Listed below are the band gaps of 9 crystals of space group P4/mmm, as calculated with B3LYP in the unnamed code. All structures were first relaxed with r2SCAN, and these relaxed structures were used here. Unlike the other columns, the mean atomic mass was not calculated but taken from the formula.

| crystal | band gap (eV) | mean atomic mass (u) |
|---|---|---|
| Cd2AgCCl | 1.9 | 76.0 |
| HfTiPb2O6 | 3.2 | 73.7 |
| Ba2HfTiO6 | 3.6 | 59.7 |
| Ba2TiSnO6 | 3.6 | 53.7 |
| Ba2ZrTiO6 | 3.6 | 51.0 |
| Sr2HfTiO6 | 3.7 | 49.8 |
| HfTiGe2O6 | 2.7 | 46.8 |
| RbKNb2O6 | 3.2 | 40.6 |
| Sr2NbAlO6 | 2.1 | 39.1 |

Sorting the entries by mean atomic mass does not put them in any recognisable order of band gap.